# Maximum zone-centre phonon frequency without LO shift, Young's modulus and Debye temperature of crystals of space group Pm

I calculated the maximum zone-centre phonon frequency without LO shift, Young's modulus and Debye temperature of 7 crystals of space group Pm with MACE-MPA-0, using MACE 0.3.16, and the table lists the results.

```
crystal,"max. phonon at Γ, no LO shift (cm⁻¹)",Young's modulus (GPa),elastic Debye temperature (K)
NaLiHf4Bi2O12,752,193.0,419.1
Hf2Ta3NbC6,662,541.8,605.4
TiTaWN3,503,354.7,506.4
HfTa3Si3Ge,427,224.9,364.3
Ti7CoSi8,408,198.3,568.2
NiPt5SiGe2,373,94.4,205.2
TiSbTe2Se2,236,19.0,126.2
```

Where one crystal has a higher Debye temperature than another, its Young's modulus is usually higher too. The tendency does not hold for NaLiHf4Bi2O12 and HfTa3Si3Ge: with 419.1 K the Debye temperature of NaLiHf4Bi2O12 is higher than the 364.3 K of HfTa3Si3Ge, while the Young's modulus of NaLiHf4Bi2O12, 193.0 GPa, is lower than that of HfTa3Si3Ge, 224.9 GPa. Among the crystals that contain tantalum, 3 in all, the Young's modulus averages 373.8 GPa. The remaining crystals average 126.2 GPa. Of the crystals listed, Hf2Ta3NbC6 has the highest Young's modulus, 541.8 GPa, and TiSbTe2Se2 the lowest, 19.0 GPa.